**Record of density, bulk modulus, Poisson's ratio and transverse speed of sound for crystals of space group P4/mmm**

Runs in GPAW with r2SCAN gave the density, bulk modulus, Poisson's ratio and transverse speed of sound of the 9 crystals of space group P4/mmm listed in the table.

| crystal | density (g/cm³) | bulk modulus (GPa) | Poisson's ratio | transverse speed of sound (km/s) |
|---|---|---|---|---|
| LiPb | 8.0 | 35.6 | 0.3293 | 1.31 |
| LiSb | 4.9 | 43.3 | 0.3300 | 1.84 |
| HfIr | 17.8 | 221.7 | 0.3559 | 1.99 |
| TaAl | 10.4 | 166.3 | 0.3660 | 2.17 |
| GeSnTe2 | 6.3 | 47.5 | 0.2112 | 2.32 |
| NbCu | 8.8 | 173.4 | 0.3579 | 2.49 |
| GeSnSe2 | 5.9 | 57.4 | 0.2292 | 2.54 |
| TaNbSi2 | 8.1 | 162.4 | 0.3023 | 3.03 |
| LiMg | 1.3 | 26.2 | 0.2245 | 3.73 |

At the top of the range for density stood HfIr with 17.8 g/cm³, and at the bottom stood LiMg with 1.3 g/cm³. Crystals with a higher density mostly had a higher bulk modulus as well. LiPb and GeSnSe2 were one exception. Although LiPb had the higher density (8.0 g/cm³, against 5.9 g/cm³ for GeSnSe2), its bulk modulus of 35.6 GPa was lower than the 57.4 GPa of GeSnSe2. The 3 crystals that contain lithium had a mean density of 4.7 g/cm³. The others had a mean of 9.6 g/cm³.